## Densities of states near the Fermi level in crystals that contain oxygen

This table covers 11 crystals that contain oxygen. Its columns give the densities of states near the Fermi level. The numbers come from LDA calculations run in SIESTA. Keep in mind how the structures were prepared. They were relaxed earlier with PBEsol. Note the mean atomic mass in the table. It depends only on the formula and is not a calculation result.

```
crystal	structure	mean atomic mass (u)	DOS within 0.2 eV of the Fermi level (states/eV per atom)
Ti3SiO4	Imm2	29.46	0.362
CaRuO3	cubic perovskite	37.83	0.847
ZnCuO2	R3m	40.23	0.646
Ti3SnO4	Imm2	40.79	0.447
Y2Ti2S3O3	P-4m2	41.77	0.641
SrCu2O3	Cmmm	43.78	0.297
VWO5	I4mm	44.97	0.304
SrRuO3	Cmcm	47.34	0.625
Zn2Cd3O5	R-3m	54.80	0.016
InCu3O2	R-3m	56.24	0.071
WO2	rutile	71.95	0.253
```

Now compare the mean atomic mass with the density of states near the Fermi level. Crystals with a higher mean atomic mass mostly have a lower density of states near the Fermi level. This is a tendency, not a strict rule. Not every crystal follows this trend. Compare Y2Ti2S3O3 with Ti3SiO4. Y2Ti2S3O3 has the higher mean atomic mass of the two, 41.77 u against 29.46 u. Yet its density of states near the Fermi level is higher, 0.641 states/eV per atom against 0.362 states/eV per atom. Which crystal has the highest density of states near the Fermi level? The answer is CaRuO3, with 0.847 states/eV per atom. The lowest density of states near the Fermi level is found for Zn2Cd3O5, with 0.016 states/eV per atom.